## Table of outward shift of the neighbours, defect formation energy and maximum shift of a host atom for point defects in crystals that contain tellurium

The table lists 10 point defects in crystals that contain tellurium. For each, it gives the outward shift of the neighbours, defect formation energy and maximum shift of a host atom. The values were calculated with PET-MAD-S 1.6+D3(BJ) in UPET.

| crystal | crystal structure | defect | mean outward shift of neighbours (Å) | defect formation energy (eV) | max. shift of a host atom (Å) |
|---|---|---|---|---|---|
| YTeF | R-3m | F vacancy, cell of 23 atoms | -0.28 | 4.84 | 0.656 |
| BiSb3Te4Se2 | Pm | Bi-on-Sb antisite (site 1 of 3), cell of 30 atoms | 0.05 | -0.38 | 0.116 |
| W2TeS3 | P3m1 | W vacancy (next to 3 S and 3 Te), cell of 23 atoms | -0.02 | 2.62 | 0.212 |
| Sb4Te5S | P1 | Sb-on-Te antisite (site 2 of 5), cell of 30 atoms | -0.09 | 0.66 | 0.247 |
| ZnCd2HgTe4 | P3m1 | Hg-on-Zn antisite, cell of 32 atoms | 0.14 | 0.61 | 0.163 |
| Bi4Te3Se3 | R3m | Te vacancy (site 1 of 3), cell of 29 atoms | -0.17 | 1.86 | 0.252 |
| GaInTeSe | – | Ga vacancy, sheet, cell of 35 atoms | -0.56 | 1.33 | 1.828 |
| ZnCdTe2 | P3m1 | Te vacancy (next to 1 Cd and 3 Zn), cell of 35 atoms | -0.23 | 3.46 | 1.605 |
| Bi3SbTe5Se | Cm | Se-on-Te antisite (site 2 of 5), cell of 30 atoms | -0.08 | -0.26 | 0.123 |
| Zn2TeSe | P3m1 | Se-on-Zn antisite (next to 1 Se and 3 Te), cell of 36 atoms | 0.16 | 3.15 | 0.360 |

A higher defect formation energy generally went with a larger maximum shift of a host atom. This was a tendency, not a strict rule. The tendency failed for the Se-on-Zn antisite in Zn2TeSe and the Ga vacancy in GaInTeSe. The Se-on-Zn antisite in Zn2TeSe had a higher defect formation energy (3.15 eV against 1.33 eV). But its maximum shift of a host atom of 0.360 Å was smaller than the 1.828 Å of the Ga vacancy in GaInTeSe. Among the crystals that contain antimony, 3 in all, the defect formation energy averaged 0.01 eV. The remaining crystals averaged 2.55 eV. The highest defect formation energy belonged to the F vacancy in YTeF. It came to 4.84 eV. The lowest belonged to the Bi-on-Sb antisite in BiSb3Te4Se2, at -0.38 eV.

The defect energies were for neutral defects, with atoms exchanged with the pure elements.